This table collects our PET-OMAD-S results for the elastic constant C12, Debye temperature, density and Young's modulus of 9 crystals that contain boron. We run all calculations in UPET.

| crystal | structure | C12 (GPa) | elastic Debye temperature (K) | density (g/cm³) | Young's modulus (GPa) |
|---|---|---|---|---|---|
| VB2 | P6/mmm | 128 | 1111.3 | 5.2 | 550.43 |
| NbB2 | P6/mmm | 99 | 810.2 | 7.0 | 444.48 |
| HfAl3B8 | P6/mmm | 122 | 742.5 | 5.4 | 291.63 |
| AlBAsN | R3m | 81 | 649.3 | 4.3 | 219.61 |
| B3SbAs2 | I-4m2 | 33 | 529.7 | 5.6 | 213.43 |
| YSc2BN4 | I4/mmm | 42 | 608.9 | 4.5 | 197.55 |
| AlB2SbP2 | I-4m2 | 37 | 531.5 | 3.9 | 163.48 |
| InBSbP | R3m | 39 | 334.9 | 5.4 | 107.24 |
| GaB2Sb3 | P3m1 | 44 | 307.6 | 6.0 | 101.08 |

VB2 has the highest Debye temperature in the table, 1111.3 K, and GaB2Sb3 has the lowest Debye temperature, 307.6 K. We see Young's modulus and Debye temperature move together in most rows: a crystal with a higher Young's modulus usually has a higher Debye temperature.

B3SbAs2 and YSc2BN4 go against this tendency. The Young's modulus of B3SbAs2 is higher (213.43 GPa against 197.55 GPa), yet its Debye temperature is lower (529.7 K against 608.9 K). The mean Debye temperature comes to 425.9 K for the 4 crystals that contain antimony and to 784.4 K for the others. The results say nothing about whether all of these crystals can be made. Some of them exist only on paper.